Calculated band gap and effective hole mass of crystals that contain molybdenum

Listed below are 6 crystals that contain molybdenum together with their band gap and effective hole mass. These values were obtained from calculations with PBE performed in GPAW 26.7.0. Structural relaxation had been carried out separately, with PBE+D3(BJ), prior to these calculations.

| crystal | band gap (eV) | hole mass (mₑ) |
|---|---|---|
| Mo2TeSe3 (P3m1) | 0.56 | 1.20 |
| MoTeSe (P-6m2) | 0.59 | 0.80 |
| WMoTeSe3 (P2/m) | 0.69 | 1.09 |
| W3MoSe4S4 (Pm) | 0.74 | 0.78 |
| WMo3S8 (Pmm2) | 0.76 | 0.70 |
| W2MoSe3S3 (Cm) | 0.85 | 0.77 |

The band gap ranged from 0.56 eV for Mo2TeSe3 to 0.85 eV for W2MoSe3S3. Crystals with a larger band gap generally had a smaller effective hole mass. This did not hold for WMoTeSe3 and MoTeSe. The band gap of WMoTeSe3, 0.69 eV, exceeded that of MoTeSe, 0.59 eV, but the effective hole mass of WMoTeSe3 was larger, at 1.09 mₑ against 0.80 mₑ. Averaged over the 3 crystals that contain sulfur, the band gap was 0.78 eV, compared with 0.61 eV for the remaining crystals.